For 10 crystals of three elements, we calculated the Young's modulus, volume per atom, net spin moment per atom and density with r2SCAN, using the unnamed plane-wave code, and gathered the results in the table.

| crystal | structure | Young's modulus (GPa) | volume per atom (Å³) | net moment per atom (μB) | density (g/cm³) |
|---|---|---|---|---|---|
| ErYCu2 | Heusler | 96 | 20.3 | 0.715 | 7.8 |
| Mn3CdGe2 | P6/mmm | 109 | 17.4 | 1.530 | 6.7 |
| TiAlAg2 | P4/mmm | 127 | 16.6 | 0.306 | 7.3 |
| RbMnF3 | cubic perovskite | 88 | 15.1 | 0.000 | 4.3 |
| Cr2Pd5Pt | I4/mmm | 173 | 14.7 | 0.779 | 11.7 |
| Al2Ni3Pt3 | Fmmm | 278 | 13.0 | 0.228 | 13.0 |
| GdGa3O6 | C2/m | 163 | 12.5 | 0.700 | 6.1 |
| Al2Ni5Pt | I4/mmm | 265 | 11.7 | 0.227 | 9.6 |
| MnFeNi6 | Fm-3m | 271 | 11.0 | 1.366 | 8.7 |
| CrMoC2 | P4/mmm | 447 | 9.8 | 0.505 | 7.3 |

No crystal in the table exceeds the Young's modulus of CrMoC2, at 447 GPa, and none falls below that of RbMnF3, at 88 GPa. Crystals with a higher Young's modulus tend to have a smaller volume per atom, though not in every case. Compare Mn3CdGe2 with RbMnF3. Mn3CdGe2 has a higher Young's modulus, 109 GPa against 88 GPa, and still its volume per atom, at 17.4 Å³, is larger than that of RbMnF3, at 15.1 Å³. Likewise, Al2Ni3Pt3 has a higher Young's modulus than Al2Ni5Pt (278 GPa and 265 GPa respectively), yet its volume per atom is larger: 13.0 Å³, compared with 11.7 Å³ for Al2Ni5Pt. Split the table in two. The 3 crystals that contain nickel average 271 GPa in Young's modulus, the others 172 GPa.